Band gap, formation energy and effective electron mass across crystals of two elements

The rows hold 7 crystals of two elements. Their band gap, formation energy and effective electron mass are calculated values, obtained with optB88-vdW in SIESTA.

```
crystal  structure  band gap (eV)  formation energy (eV/atom)  electron mass (mₑ)
TiO2          C2/m            2.7                       -3.50               1.953
Ta2O5         Pmm2            1.9                       -3.14               0.567
PbS      rock salt            0.6                       -0.80               0.164
HfO2          C2/m            4.8                       -3.87               2.198
ZrO2          C2/m            4.3                       -3.78               2.169
PbO         P4/nmm            1.4                       -1.26               0.333
LiCl     rock salt            6.4                       -2.15               0.411
```

Without exception, a crystal that ranks above another in effective electron mass ranks below it in formation energy. The effective electron mass of HfO2 is the largest here, at 2.198 mₑ. That of PbS is the smallest, at 0.164 mₑ.